Calculated with MACE-MPA-0 in MACE 0.3.16, the volume per atom and maximum zone-centre phonon frequency without LO shift of 11 crystals that contain oxygen are collected in the table below.

```
crystal     structure  volume per atom (Å³)  max. phonon at Γ, no LO shift (cm⁻¹)
GaCuSeO          P3m1                  17.1                                 304.4
Ag3AsO3           R3c                  14.7                                 621.8
Y3TiO6             Cm                  14.3                                 549.4
GaIn2Cu3O6       C2/m                  13.4                                 643.8
Sr2PtSeO6        I4/m                  13.2                                 520.8
YV2BiO8           I-4                  12.8                                 800.2
Ti2TaNbO8        C222                  12.5                                 653.7
Mg2MoSiO7          Cm                  12.4                                 931.2
Y2AlRuO6       P4/mmm                  11.3                                 859.6
Al2CO           P-4m2                  11.3                                 773.8
IrRuO4           Cmmm                  11.0                                 633.4
```

- Volume per atom and maximum zone-centre phonon frequency without LO shift tend to move in opposite directions here, with some exceptions.
- Compare YV2BiO8 with IrRuO4. The volume per atom of YV2BiO8 is larger (12.8 Å³ against 11.0 Å³), yet its maximum zone-centre phonon frequency without LO shift (800.2 cm⁻¹) is higher than that of IrRuO4 (633.4 cm⁻¹).
- Of all entries, GaCuSeO has the largest volume per atom at 17.1 Å³, while IrRuO4 has the smallest at 11.0 Å³.

As a caveat, a calculation of this type cannot confirm that all of these crystals can be made. Some are known only on paper.